Results for point defects in crystals that contain oxygen: maximum shift of a host atom, gap between filled and empty levels and outward shift of the neighbours

Calculations with PBE+D3(BJ) in VASP 6.6.1 gave the maximum shift of a host atom, gap between filled and empty levels and outward shift of the neighbours shown below for 8 point defects in crystals that contain oxygen.

```
crystal    crystal structure                                                                  defect  max. shift of a host atom (Å)  gap between filled and empty levels (eV)  mean outward shift of neighbours (Å)
SbPO4                 P2_1/m                               O vacancy (site 3 of 3), cell of 23 atoms                            0.5                                      3.15                                −0.304
ZnAl2SiO6              P-3m1                                     Al-on-Zn antisite, cell of 40 atoms                            0.2                                      0.00                                −0.152
CdH2O2                 P-3m1                                             H vacancy, cell of 29 atoms                            0.3                                      0.00                                −0.037
Mg2ZnO3                P-3m1                                     Mg-on-Zn antisite, cell of 24 atoms                            0.0                                      3.31                                −0.028
V2O5                    Pmmn                                             V vacancy, cell of 27 atoms                            1.0                                      0.58                                −0.012
WMoO4                  P-6m2                                            Mo vacancy, cell of 23 atoms                            0.1                                      0.00                                 0.091
NiO2                   P-3m1  Ni vacancy, −0.5% biaxial strain in the (0001) plane, cell of 26 atoms                            0.1                                      0.07                                 0.101
GeSnO4                  Cmmm                                     Sn-on-Ge antisite, cell of 24 atoms                            0.1                                      1.08                                 0.103
```

Sorting by maximum shift of a host atom gives no clear ordering of the gap between filled and empty levels.